**Calculated band gaps of crystals of space group Cmcm that contain sulfur**

In GPAW, with PBE, the band gaps were calculated for 9 crystals of space group Cmcm that contain sulfur, and the table reports the results. The crystal structures had been relaxed with PBEsol before these calculations. Mean atomic masses in the table follow directly from the formulas and are not results of the calculations.

```
crystal,mean atomic mass (u),band gap (eV)
NiHS2,31.0,0.000
NaY2CuS4,49.1,0.912
KY2CuS4,51.1,0.932
RbY2CuS4,56.9,0.959
BaFe2S3,57.5,0.000
CsY2CuS4,62.8,1.003
Y2TlCuS4,71.7,0.786
BaSn2S3,78.5,0.000
AgAuS,112.3,0.410
```

Along the series NaY2CuS4 0.912 eV, KY2CuS4 0.932 eV, RbY2CuS4 0.959 eV, CsY2CuS4 1.003 eV, where one element moves down its group, the band gap rises at each step. The band gap gives no clear indication of the mean atomic mass here. Of the entries, 5 contain yttrium, and their mean band gap is 0.918 eV, compared with 0.102 eV for the remaining crystals.